Table of band gaps for crystals of space group P4/mmm

For this part of the report, 8 crystals of space group P4/mmm were calculated with PBE+U in SIESTA 5.4.2, and their band gaps are given in the table. The atomic positions and cell shapes came from an earlier relaxation with r2SCAN. Unlike the other columns, the mean atomic mass did not come from the calculations, since it follows from the formula alone.

```
crystal    band gap (eV)  mean atomic mass (u)
NaTi2BiO6            2.3                 42.37
Sr2TiSnO6            2.3                 43.78
Sr2HfTiO6            2.2                 49.76
Sr2ZrTiO6            2.2                 41.03
SrHfAl2O6            2.2                 41.61
SrZrAl2O6            1.7                 32.88
SrTiAl2O6            0.6                 28.54
Sr2TiPbO6            0.4                 52.63
```

Going down the group in the series SrTiAl2O6 0.6 eV, SrZrAl2O6 1.7 eV, SrHfAl2O6 2.2 eV, the band gap rose each time. I looked for a link between mean atomic mass and band gap but found none that was clear in these data.